## Crystals with the fluorite structure, with calculated lattice parameter a, elastic constant C11 and elastic constant C12

VASP 6.6.1 was used to calculate the lattice parameter a, elastic constant C11 and elastic constant C12 of 11 crystals with the fluorite structure with r2SCAN+rVV10, and the results were entered in the table. Unlike the other columns, the mean atomic mass was derived from the formula rather than calculated.

```json
[
  {"crystal": "ZrSe2", "a (Å)": 6.565, "mean atomic mass (u)": 83.1, "C11 (GPa)": 181.1, "C12 (GPa)": 49},
  {"crystal": "ZrS2", "a (Å)": 6.239, "mean atomic mass (u)": 51.8, "C11 (GPa)": 241.8, "C12 (GPa)": 50},
  {"crystal": "SrF2", "a (Å)": 5.773, "mean atomic mass (u)": 41.9, "C11 (GPa)": 130.6, "C12 (GPa)": 52},
  {"crystal": "PbF2", "a (Å)": 5.893, "mean atomic mass (u)": 81.7, "C11 (GPa)": 116.3, "C12 (GPa)": 64},
  {"crystal": "SnO2", "a (Å)": 5.048, "mean atomic mass (u)": 50.2, "C11 (GPa)": 580.3, "C12 (GPa)": 78},
  {"crystal": "CdF2", "a (Å)": 5.383, "mean atomic mass (u)": 50.1, "C11 (GPa)": 194.4, "C12 (GPa)": 81},
  {"crystal": "HgF2", "a (Å)": 5.541, "mean atomic mass (u)": 79.5, "C11 (GPa)": 162.0, "C12 (GPa)": 86},
  {"crystal": "ZrO2", "a (Å)": 5.082, "mean atomic mass (u)": 41.1, "C11 (GPa)": 563.7, "C12 (GPa)": 111},
  {"crystal": "CeO2", "a (Å)": 5.422, "mean atomic mass (u)": 57.4, "C11 (GPa)": 367.3, "C12 (GPa)": 112},
  {"crystal": "HfO2", "a (Å)": 5.025, "mean atomic mass (u)": 70.2, "C11 (GPa)": 615.8, "C12 (GPa)": 116},
  {"crystal": "NiSi2", "a (Å)": 5.373, "mean atomic mass (u)": 38.3, "C11 (GPa)": 208.7, "C12 (GPa)": 144}
]
```

The table showed a tendency for crystals of higher elastic constant C12 to have a smaller lattice parameter a. The tendency did not hold for CeO2 and SnO2. With a higher elastic constant C12 (112 GPa against 78 GPa), CeO2 nevertheless had the larger lattice parameter a of the two (5.422 Å against 5.048 Å).